## Crystals that contain oxygen and their calculated static permittivity, refractive index, minimum direct gap and density

Each of the 7 crystals that contain oxygen in the table was calculated with PBE using the unnamed plane-wave code, and the columns give their static permittivity, refractive index, minimum direct gap and density.

| crystal | static relative permittivity | long-wavelength refractive index | minimum direct gap (eV) | density (g/cm³) |
|---|---|---|---|---|
| SiO2 (C222_1) | 4.0 | 1.48 | 5.5 | 2.119 |
| LiNO3 (R-3c) | 8.7 | 1.60 | 3.4 | 2.265 |
| SiO2 (rutile) | 11.8 | 1.87 | 5.0 | 4.133 |
| CuScO2 (P6_3/mmc) | 14.3 | 2.43 | 2.4 | 4.479 |
| YAlO3 (Pnma) | 18.4 | 2.03 | 5.7 | 5.212 |
| Ba2YNbO6 (Fm-3m) | 85.8 | 2.19 | 3.0 | 5.959 |
| PbTiO3 (P4mm) | 32.6 | 2.47 | 2.9 | 7.141 |

The highest density in the table belongs to PbTiO3 (7.141 g/cm³), the lowest to SiO2 (C222_1) (2.119 g/cm³). The density and the static permittivity go roughly hand in hand: a higher density usually comes with a higher static permittivity. The trend does not hold for PbTiO3 and Ba2YNbO6. With 7.141 g/cm³, PbTiO3 has the higher density (against 5.959 g/cm³ for Ba2YNbO6), but its static permittivity is lower: 32.6 against 85.8.

With PBE, calculated volumes usually come out slightly too large, and the densities correspondingly slightly too low.